**Crystals that contain aluminium: band gap, maximum zone-centre phonon frequency without LO shift and mean nearest-neighbour distance**

The table lists band gap, maximum zone-centre phonon frequency without LO shift and mean nearest-neighbour distance for 8 crystals that contain aluminium. All values were calculated at the PBE level with the unnamed plane-wave code. Band gaps from PBE generally underestimate measured values.

<table>
<tr><th>crystal</th><th>structure</th><th>band gap (eV)</th><th>max. phonon at Γ, no LO shift (cm⁻¹)</th><th>mean nearest-neighbour distance (Å)</th></tr>
<tr><td>Ba3Ca3AlBiO2</td><td>P-4m2</td><td>0.0</td><td>353.62</td><td>2.741</td></tr>
<tr><td>AlAg</td><td>Pmmn</td><td>0.0</td><td>277.78</td><td>2.718</td></tr>
<tr><td>AlCu</td><td>P4/mmm</td><td>0.0</td><td>249.10</td><td>2.607</td></tr>
<tr><td>AlCuO2</td><td>P3m1</td><td>0.0</td><td>778.96</td><td>1.837</td></tr>
<tr><td>Li5Al4</td><td>P-3m1</td><td>0.0</td><td>388.04</td><td>2.726</td></tr>
<tr><td>Al4CoCu2Ir</td><td>Cmm2</td><td>0.0</td><td>498.56</td><td>2.530</td></tr>
<tr><td>AlGa2N3</td><td>P3m1</td><td>2.1</td><td>728.65</td><td>1.934</td></tr>
<tr><td>AlGaO3</td><td>R-3</td><td>3.8</td><td>684.65</td><td>1.899</td></tr>
</table>

Maximum zone-centre phonon frequency without LO shift: maximum 778.96 cm⁻¹ for AlCuO2, minimum 249.10 cm⁻¹ for AlCu. In most cases, the larger the mean nearest-neighbour distance, the lower the maximum zone-centre phonon frequency without LO shift. One exception: mean nearest-neighbour distance is 2.741 Å for Ba3Ca3AlBiO2 and 2.607 Å for AlCu, while maximum zone-centre phonon frequency without LO shift is 353.62 cm⁻¹ for Ba3Ca3AlBiO2 and 249.10 cm⁻¹ for AlCu, so the maximum zone-centre phonon frequency without LO shift of Ba3Ca3AlBiO2 is higher despite its larger mean nearest-neighbour distance.